For 14 crystals of space group Im-3m, the band gaps were computed at the HSE06@PBE level with GPAW 26.7.0. The values are given in the table. The geometries were taken from an earlier relaxation with r2SCAN. The column for mean atomic mass followed from the composition alone and did not depend on the calculations.

```
crystal       mean atomic mass (u)  band gap (eV)
YBi3Cl12                        71          2.835
Cs4CdPb3Br12                   111          2.175
Ca4LiB3N6                       20          3.416
LiMg4B3N6                       16          2.448
Cs4Cd3PbBr12                   102          2.661
Cs4SnPb3Br12                   112          1.773
YAl3F12                         25          9.467
Cs4CaPb3Br12                   108          3.030
Cs4GePb3Br12                   109          1.890
Y3AlF12                         33          8.803
Cs4Sn3PbBr12                   103          1.159
LaAl4Bi3O12                     53          3.935
Y3BiCl12                        56          4.913
La3Al4BiO12                     46          5.740
```

In general, a higher mean atomic mass went together with a smaller band gap, although not in every case. The comparison of Y3BiCl12 with LiMg4B3N6 ran counter to this: a mean atomic mass of 56 u against 16 u came with a band gap of 4.913 eV against 2.448 eV, so the band gap of Y3BiCl12 was larger.

Cs4CdPb3Br12 and Cs4Sn3PbBr12 formed a further exception: the mean atomic mass of Cs4CdPb3Br12 was higher (111 u against 103 u), whereas its band gap was larger (2.175 eV against 1.159 eV). Among these crystals, the band gap was largest for YAl3F12, with 9.467 eV, and smallest for Cs4Sn3PbBr12, with 1.159 eV.